Calculated with r2SCAN in the unnamed code, the gap between filled and empty levels, substitution energy and distance to the site's neighbours of 9 tellurium-doped crystals are collected in the table below.

| crystal | crystal structure | defect | gap between filled and empty levels (eV) | substitution energy (eV) | mean distance to neighbours (Å) |
|---|---|---|---|---|---|
| MgCd5S6 | P3m1 | Te-doped, cell of 36 atoms | 1.53 | 0.81 | 2.78 |
| WO3 | P4/ncc | Te-doped, cell of 32 atoms | 1.37 | 6.26 | 1.89 |
| CdS | wurtzite | Te-doped, cell of 48 atoms | 0.78 | 3.44 | 2.85 |
| CuPN2 | I-42d | Te-doped, cell of 32 atoms | 0.40 | 6.35 | 2.37 |
| Cu3AsS4 | Pmn2_1 | Te-doped, cell of 32 atoms | 0.02 | 1.03 | 2.52 |
| Mg2Si2AsP3 | C2 | Te-doped, cell of 32 atoms | 0.00 | 1.54 | 2.72 |
| ZnGeSb2 | I-42d | Te-doped, cell of 32 atoms | 0.00 | 0.27 | 2.74 |
| SiC | zinc blende | Te-doped, cell of 32 atoms | 0.00 | 7.22 | 2.09 |
| CdP2 | Pna2_1 | Te-doped, cell of 24 atoms | 0.00 | 1.48 | 2.60 |

No clear relation between distance to the site's neighbours and gap between filled and empty levels can be seen in this table.